Table of volume per atom and density for crystals of space group Pm

The table lists the volume per atom and density of 12 crystals of space group Pm, calculated with PET-OMat-S in UPET. The mean atomic mass is not a calculated result. It follows from the chemical formula.

```json
[
  {"crystal": "Si3Ge3Sb8", "volume per atom (Å³)": 33.542, "mean atomic mass (u)": 91.16, "density (g/cm³)": 4.513},
  {"crystal": "SiGe3Pb4", "volume per atom (Å³)": 32.302, "mean atomic mass (u)": 134.35, "density (g/cm³)": 6.906},
  {"crystal": "Sn4Pb2Se3S3", "volume per atom (Å³)": 27.293, "mean atomic mass (u)": 101.86, "density (g/cm³)": 6.197},
  {"crystal": "Ga2In2AsP3", "volume per atom (Å³)": 24.258, "mean atomic mass (u)": 67.12, "density (g/cm³)": 4.594},
  {"crystal": "Fe2TeSe3", "volume per atom (Å³)": 17.756, "mean atomic mass (u)": 79.37, "density (g/cm³)": 7.422},
  {"crystal": "ScHf3Ti4Si8", "volume per atom (Å³)": 16.175, "mean atomic mass (u)": 62.29, "density (g/cm³)": 6.394},
  {"crystal": "CaZnCd2O4", "volume per atom (Å³)": 15.988, "mean atomic mass (u)": 49.28, "density (g/cm³)": 5.119},
  {"crystal": "Sc3B5AsP7", "volume per atom (Å³)": 15.707, "mean atomic mass (u)": 30.04, "density (g/cm³)": 3.176},
  {"crystal": "Ta7NbC2N2", "volume per atom (Å³)": 13.783, "mean atomic mass (u)": 117.63, "density (g/cm³)": 14.172},
  {"crystal": "Ga5In3N8", "volume per atom (Å³)": 13.259, "mean atomic mass (u)": 50.32, "density (g/cm³)": 6.302},
  {"crystal": "MgZn7O8", "volume per atom (Å³)": 12.386, "mean atomic mass (u)": 38.12, "density (g/cm³)": 5.111},
  {"crystal": "ZrSi4GeN8", "volume per atom (Å³)": 12.028, "mean atomic mass (u)": 27.73, "density (g/cm³)": 3.828}
]
```

The density and the mean atomic mass tend to rise together. Where the density is higher, the mean atomic mass is mostly higher. One exception is Ga5In3N8 against Si3Ge3Sb8: Ga5In3N8 has the higher density (6.302 g/cm³ against 4.513 g/cm³), yet its mean atomic mass is lower (50.32 u against 91.16 u). Although the atoms of Si3Ge3Sb8 are heavier than those of Ga5In3N8, Si3Ge3Sb8 has the lower density. Its volume per atom is 33.542 Å³, against 13.259 Å³ for Ga5In3N8. Since density is mean atomic mass divided by volume per atom, this volume difference accounts for the result. The comparison of Fe2TeSe3 with Sn4Pb2Se3S3 gives another exception. The values of density are 7.422 g/cm³ for Fe2TeSe3 and 6.197 g/cm³ for Sn4Pb2Se3S3, and those of mean atomic mass are 79.37 u and 101.86 u. The density of Fe2TeSe3 is thus higher, while its mean atomic mass is lower. The heavier atoms of Sn4Pb2Se3S3 would raise its density. Its volume per atom of 27.293 Å³, against 17.756 Å³ for Fe2TeSe3, lowers it by more. Density being mean atomic mass divided by volume per atom, Sn4Pb2Se3S3 ends up the less dense crystal. With a density of 6.197 g/cm³ for Sn4Pb2Se3S3 and 6.302 g/cm³ for Ga5In3N8, the two are almost equal in density. Their mean atomic mass, at 101.86 u and 50.32 u, is not. For the 3 crystals that contain nitrogen, the mean density is 8.101 g/cm³, compared with 5.492 g/cm³ for the others.